Calculated volume per atom and Young's modulus for crystals of space group Cm

Below are the volume per atom and Young's modulus of 12 crystals of space group Cm, all computed with SevenNet-0 using SevenNet.

| crystal | volume per atom (Å³) | Young's modulus (GPa) |
|---|---|---|
| FeNi3B4 | 8.05 | 178.48 |
| Hf3Nb3CrN7 | 11.16 | 210.63 |
| TaNb2Al7Co2 | 15.18 | 96.75 |
| MoAsP | 15.91 | 107.96 |
| Be4SiGe3As4P4 | 18.66 | 62.19 |
| AlIn5As3N3 | 20.75 | 43.44 |
| Al4As3P | 22.79 | 94.70 |
| Al6SbAs4P | 23.96 | 78.03 |
| Al4BSb3As2 | 24.53 | 61.85 |
| ZnCd4HgS6 | 25.32 | 43.26 |
| Sn4Se3S5 | 25.86 | 38.42 |
| K2Na3Ag3Se4 | 29.33 | 23.37 |

The Young's modulus ranges from 23.37 GPa for K2Na3Ag3Se4 to 210.63 GPa for Hf3Nb3CrN7. On the whole, the volume per atom is smaller where the Young's modulus is higher. Al4As3P goes against this: its Young's modulus is higher than that of Be4SiGe3As4P4 (94.70 GPa against 62.19 GPa), yet its volume per atom is larger (22.79 Å³ against 18.66 Å³).